Calculated ionisation energy and electron affinity for single layers

We start from 13 single layers. For each of them the table gives the ionisation energy and electron affinity, calculated at the PBE+rVV10L level with VASP. Each crystal structure was first relaxed with PBE, and the calculations started from these geometries.

```
crystal,ionisation energy (eV),electron affinity (eV)
ZrPb3S8,6.6,6.6
GeSeS,5.8,5.7
ZrTi3S8,6.0,5.7
Bi2S3,6.5,5.4
Bi4TeS5,6.3,5.3
SnSeS,6.2,5.3
SiSe2,5.7,5.2
ZrHf3S8,6.4,5.2
ZrSe2,5.6,5.2
GaSbTe3,4.8,4.7
Bi2Te3,5.5,4.6
BiSbTe3,5.2,4.5
Zn3GeTeSe2S,5.0,3.7
```

Crystals with a larger electron affinity mostly have a higher ionisation energy as well, although this is a tendency rather than a strict rule. A counterexample is found in GeSeS and ZrHf3S8: 5.7 eV against 5.2 eV in electron affinity, so GeSeS has the larger electron affinity, but 5.8 eV against 6.4 eV in ionisation energy, so its ionisation energy is lower. If we take only the 8 crystals that contain sulfur, we find a mean ionisation energy of 6.1 eV, compared with 5.4 eV for all others.